# Computed formation energy and density of states near the Fermi level of crystals of three elements

The table holds calculated formation energy and density of states near the Fermi level. It covers 8 crystals of three elements. The method is PBE, and the program is SIESTA. Mean atomic masses were not calculated by the method. They are taken from the formula.

```
crystal	structure	mean atomic mass (u)	formation energy (eV/atom)	DOS within 0.2 eV of the Fermi level (states/eV per atom)
ZrSi3N4	R-3m	28.9	-0.4642	0.2
GaInAs2	R-3m	83.6	-0.0419	0.6
Ta3Nb3Pb2	R32	154.5	0.2395	1.2
ZrTa2N3	P-6	82.5	-1.5294	0.2
FeCoPd	P3m1	73.7	0.0728	1.1
TiInO3	cubic perovskite	42.1	-2.1633	0.3
Na6ZnSb2	C2/m	49.6	-0.2636	0.3
LaFeSe3	cubic perovskite	86.3	-0.9013	0.9
```

Crystals with a higher formation energy mostly have a higher density of states near the Fermi level as well. Compare ZrSi3N4 with TiInO3. The formation energy of ZrSi3N4, -0.4642 eV/atom, is higher than the -2.1633 eV/atom of TiInO3. The density of states near the Fermi level of ZrSi3N4, 0.2 states/eV per atom, is lower than the 0.3 states/eV per atom of TiInO3. This goes against the tendency.